## Calculated band gap, mean nearest-neighbour distance and energy above the bulk of sheets that contain sulfur

Here we have calculated the band gap, mean nearest-neighbour distance and energy above the bulk for 8 sheets that contain sulfur, using r2SCAN+D3(BJ) as the method and VASP as the program, and collected the results in a table.

```
crystal	form	band gap (eV)	mean nearest-neighbour distance (Å)	energy above the bulk (J/m²)
SnSeS	5 layers	0.501	2.624	0.313
Al8Te2Se3S3	2 layers	1.621	2.423	0.243
NbMoS4	2 layers	0.000	2.419	0.521
BiSb3Te3S3	single layer	0.910	2.790	0.299
HfSn2S6	single layer	1.417	2.553	0.291
ZrSn3S8	2 layers	1.095	2.563	0.320
CdSnS2	single layer	1.073	2.540	0.317
NbS2	3 layers	0.000	2.471	0.468
```

The band gap and the energy above the bulk generally move in opposite directions here: where the band gap is larger, the energy above the bulk is usually lower. The comparison of ZrSn3S8 with SnSeS goes against the trend. Although ZrSn3S8 has the larger band gap of the two, 1.095 eV rather than 0.501 eV, its energy above the bulk is higher: 0.320 J/m² against 0.313 J/m².